## Crystals of three elements compared by density, volume per atom and formation energy

For 16 crystals of three elements, the density, volume per atom and formation energy given here were calculated with PBEsol, using VASP 6.6.1.

| crystal | structure | density (g/cm³) | volume per atom (Å³) | formation energy (eV/atom) |
|---|---|---|---|---|
| NaTi2O4 | spinel | 3.8 | 11.4 | -2.8473 |
| Th2FeN3 | Immm | 11.3 | 13.7 | -1.4650 |
| SrVN2 | P2_1/c | 4.7 | 14.6 | -1.1970 |
| HfTiS4 | R-3m | 5.8 | 16.9 | -1.1767 |
| TaNb2P3 | P-6m2 | 8.2 | 15.5 | -1.0669 |
| LaInPt | P-62m | 10.7 | 23.2 | -0.9790 |
| LaPdSn | half-Heusler | 7.8 | 25.9 | -0.8088 |
| ScAl2P3 | P-6m2 | 3.2 | 16.7 | -0.7137 |
| Ga6CoIr | Pmn2_1 | 8.6 | 16.2 | -0.3359 |
| CdHg2Te3 | Imm2 | 7.2 | 34.5 | -0.2196 |
| CuAu3Sn4 | P2/m | 10.9 | 21.5 | -0.1755 |
| HgZnTe2 | Pm | 7.0 | 31.1 | -0.0700 |
| Zn3AsP | Cmme | 5.3 | 18.8 | 0.0410 |
| Zn4Al7Ga | R3m | 4.1 | 17.5 | 0.0511 |
| Si6GeSn5 | P31m | 4.5 | 25.9 | 0.1379 |
| Ge5Pb4C | R3m | 7.2 | 27.6 | 0.6164 |

The values of the density and of the formation energy appear largely unrelated in the present selection. The density ranges from 3.2 g/cm³ for ScAl2P3 to 11.3 g/cm³ for Th2FeN3.